Maximum shift of a host atom and defect formation energy of titanium interstitials

Using MACE-MPA-0 in MACE, we obtained the maximum shift of a host atom and defect formation energy of 12 titanium interstitials. The table shows them.

```
crystal     crystal structure                             defect  max. shift of a host atom (Å)  defect formation energy (eV)
HfTiS4                     Pc  Ti interstitial, cell of 25 atoms                           0.51                        -1.524
ZrTi2GeO8                  Cm  Ti interstitial, cell of 37 atoms                           0.82                        -0.680
ZrTi3O8                    P2  Ti interstitial, cell of 25 atoms                           0.30                        -0.273
TiTaSi2                  R-3m  Ti interstitial, cell of 29 atoms                           1.17                         0.042
TiPtGe           half-Heusler  Ti interstitial, cell of 49 atoms                           0.13                         0.441
HfTiAl4O10               Amm2  Ti interstitial, cell of 49 atoms                           0.16                         1.178
ZrHf2TiO8                 I-4  Ti interstitial, cell of 25 atoms                           0.34                         1.785
Hf3TiO8                 I-42m  Ti interstitial, cell of 25 atoms                           0.35                         1.894
Ti                        fcc  Ti interstitial, cell of 37 atoms                           0.40                         2.320
Ti4HgPbC2               P-6m2  Ti interstitial, cell of 33 atoms                           0.66                         3.664
Ba3Ti2TaO9             P4/mmm  Ti interstitial, cell of 31 atoms                           0.41                         5.019
Ti2C                    Fd-3m  Ti interstitial, cell of 25 atoms                           1.60                         5.874
```

We find no clear link between maximum shift of a host atom and defect formation energy in these crystals. For maximum shift of a host atom, the Ti interstitial in Ti2C stands at the top with 1.60 Å. The Ti interstitial in TiPtGe stands at the bottom with 0.13 Å.